The following table holds calculated values. It gives the formation energy and mean nearest-neighbour distance for 14 crystals that contain palladium. The calculations used PBE in GPAW. The mean atomic mass is fixed by the composition. It was not calculated.

| crystal | structure | mean atomic mass (u) | formation energy (eV/atom) | mean nearest-neighbour distance (Å) |
|---|---|---|---|---|
| CoPdSi4 | R-3m | 46.28 | -0.3347 | 2.3439 |
| Ni2PdIrSi4 | Pm | 66.05 | -0.5368 | 2.3627 |
| Ni3PdSi2 | P-3m1 | 56.44 | -0.4828 | 2.3916 |
| Ni3PdSiGe | Pmma | 63.87 | -0.3674 | 2.3942 |
| PdGe | P6_3/mmc | 89.53 | -0.1159 | 2.5121 |
| CoPd | P-3m1 | 82.68 | 0.0487 | 2.5334 |
| PdGe | NiAs type | 89.53 | -0.3595 | 2.5852 |
| Pd2SiGe | P4/mmm | 78.39 | -0.2851 | 2.6515 |
| HfPd2PtGe2 | P2/m | 121.95 | -0.4834 | 2.6609 |
| LaPd2Ge2 | I4/mmm | 99.40 | -0.8462 | 2.7077 |
| CdPdPtSb | P3m1 | 133.92 | -0.3319 | 2.7440 |
| PdTe2 | Pa-3 | 120.54 | -0.2910 | 2.7599 |
| InAuPdSb | P3m1 | 134.99 | -0.3250 | 2.7897 |
| MnInAgPd | F-43m | 96.01 | -0.1215 | 2.8176 |

The mean nearest-neighbour distance ranges from 2.3439 Å for CoPdSi4 to 2.8176 Å for MnInAgPd. Crystals with a larger mean nearest-neighbour distance mostly have a higher mean atomic mass as well. Compare MnInAgPd with HfPd2PtGe2. The mean nearest-neighbour distance is larger for MnInAgPd (2.8176 Å against 2.6609 Å). The mean atomic mass is lower for MnInAgPd (96.01 u against 121.95 u). This runs against the tendency. Pd2SiGe and PdGe (P6_3/mmc) form another exception. Pd2SiGe has the larger mean nearest-neighbour distance, at 2.6515 Å against 2.5121 Å. Yet its mean atomic mass is lower, at 78.39 u against 89.53 u. The mean nearest-neighbour distance is almost equal for Pd2SiGe (2.6515 Å) and HfPd2PtGe2 (2.6609 Å). The mean atomic mass is not. It is 78.39 u for Pd2SiGe and 121.95 u for HfPd2PtGe2.